For 6 crystals that contain manganese, the Fermi velocity, density of states near the Fermi level and net spin moment per atom were calculated with LDA using SIESTA 5.4.2, and the values are given below. The crystal structures had been relaxed with PBEsol before these calculations were made.

| crystal | structure | mean Fermi velocity (×10⁵ m/s) | DOS within 0.2 eV of the Fermi level (states/eV per atom) | net moment per atom (μB) |
|---|---|---|---|---|
| MnPdTe2 | P-3m1 | 5.05 | 0.55 | 0.862 |
| MnMo | Cmmm | 4.05 | 1.08 | 0.626 |
| NbMn | Cmmm | 3.75 | 1.14 | 0.212 |
| MnAlNiIr | Pmmm | 3.71 | 0.51 | 1.057 |
| MnFe3 | R-3m | 2.69 | 1.23 | 1.720 |
| TaMn2Al | Heusler | 2.29 | 0.80 | 0.494 |

For MnFe3 a net spin moment per atom of 1.720 μB was obtained, the largest in the set, and for NbMn one of 0.212 μB, the smallest. No clear relation between the net spin moment per atom and the Fermi velocity is seen in this table.